Computed surface energy, density of states near the Fermi level and maximum atomic spin moment for films that contain cobalt

For 10 films that contain cobalt we calculated the surface energy, density of states near the Fermi level and maximum atomic spin moment with PBE, using GPAW 26.7.0. The results are collected in the table below.

```
crystal         crystal structure    film  surface energy (J/m²)  DOS within 0.2 eV of the Fermi level (states/eV per atom)  max. spin moment of an atom (μB)
ZrCoH3(100)                  Cmcm   5.3 Å                   1.84                                                      0.430                             0.996
TiAlCo2(110)               P4/mmm   6.2 Å                   1.89                                                      0.641                             0.000
BaCoCuAs2(100)              I-4m2   6.2 Å                   0.69                                                      0.652                             0.023
CoCu2(0001)                 P-3m1  19.0 Å                   1.42                                                      0.826                             1.646
CoCuAg(010)                P2_1/m   4.0 Å                   1.59                                                      0.877                             1.907
GaCo2Sn(110)               P4/mmm   6.4 Å                   0.89                                                      0.897                             0.474
CoNi3B2(110)                 Fmm2   3.6 Å                   2.27                                                      0.909                             1.225
Co2Cu(100)                   C2/m   9.0 Å                   1.96                                                      0.952                             1.766
CoCu(11-20)                  R-3m   7.5 Å                   1.96                                                      1.049                             1.841
CoRh(11-20)                  R-3m   6.6 Å                   2.17                                                      1.423                             2.008
```

- Of the crystals listed, CoRh(11-20) has the largest maximum atomic spin moment (2.008 μB) and TiAlCo2(110) has the smallest maximum atomic spin moment (0.000 μB).
- Sorting by density of states near the Fermi level and by maximum atomic spin moment gives broadly similar orders, since crystals with a higher density of states near the Fermi level tend to have a larger maximum atomic spin moment.
- A counterexample: BaCoCuAs2(100) (density of states near the Fermi level 0.652 states/eV per atom, maximum atomic spin moment 0.023 μB) and ZrCoH3(100) (density of states near the Fermi level 0.430 states/eV per atom, maximum atomic spin moment 0.996 μB). The density of states near the Fermi level of BaCoCuAs2(100) is higher, yet its maximum atomic spin moment is smaller.